### Crystals of space group P-4m2 compared by elastic constant C12 and Young's modulus

Here we collect 7 crystals of space group P-4m2 and list their elastic constant C12 and Young's modulus. All values were calculated with EAM, using LAMMPS.

```
crystal     C12 (GPa)  Young's modulus (GPa)
Cu7Ag2Pt3       123.5                    109
AlFeCu3Pd3      123.9                    102
Fe2Ni3Au3       126.0                    102
Fe2Co3Ni3       143.7                    161
Fe2Co3Pd3       162.6                    147
Fe4Ni7Pt5       174.1                    149
Fe2Co3Pt3       185.0                    150
```

In most cases, going to a crystal with a higher elastic constant C12 also brings a higher Young's modulus. The tendency does not hold everywhere. Take Fe4Ni7Pt5 and Fe2Co3Ni3: Fe4Ni7Pt5 has the higher elastic constant C12, 174.1 GPa against 143.7 GPa, but its Young's modulus of 149 GPa is lower than the 161 GPa of Fe2Co3Ni3. Averaged over the 3 crystals that contain cobalt, the Young's modulus is 153 GPa, compared with 116 GPa for the remaining ones.